The following table collects the elastic constant C33, elastic constant C13, elastic constant C11 and minimum optical phonon frequency for 11 crystals that contain cobalt. Every entry comes from a calculation with PET-OMat-S in UPET 0.3.1.

\begin{tabular}{lrrrrr}
\hline
crystal & structure & C33 (GPa) & C13 (GPa) & C11 (GPa) & min. optical phonon at Γ (cm⁻¹) \\
\hline
Al3Co2 & P-3m1 & 272.29 & 75.0 & 233 & 193.6 \\
FeCoO3 & R-3 & 289.10 & 126.5 & 327 & 189.2 \\
MnCoB2 & I-4m2 & 545.14 & 178.9 & 386 & 184.8 \\
Al4Co3Ni & R3 & 249.67 & 110.5 & 241 & 133.7 \\
TaCoPtRu & P4mm & 344.73 & 174.4 & 216 & 107.1 \\
CoNi3SiGe & P3m1 & 310.45 & 104.9 & 314 & 104.3 \\
In2Co3 & R-3m & 166.18 & 50.6 & 162 & 70.6 \\
Ti3Co3Si2Ge & P-6 & 258.82 & 133.8 & 277 & 66.0 \\
CoRu3Mo3 & R3m & 423.57 & 151.6 & 391 & 54.3 \\
Co2Pd2RuSi5 & P4mm & 218.27 & 155.4 & 247 & 15.4 \\
Co6GeSnC2 & P4/mmm & 322.24 & 148.5 & 324 & -68.7 \\
\hline
\end{tabular}

The minimum optical phonon frequency and the elastic constant C13 do not seem to follow each other here in any clear way. Splitting the table helps here. The 3 crystals that contain germanium average 33.9 cm⁻¹ in minimum optical phonon frequency, while the rest average 118.6 cm⁻¹. The highest minimum optical phonon frequency in the table belongs to Al3Co2 (193.6 cm⁻¹). The lowest belongs to Co6GeSnC2 (-68.7 cm⁻¹).

Look at the signs in the phonon table. Any negative entry is how an imaginary frequency is written, and an imaginary frequency tells us the structure is not stable in this form.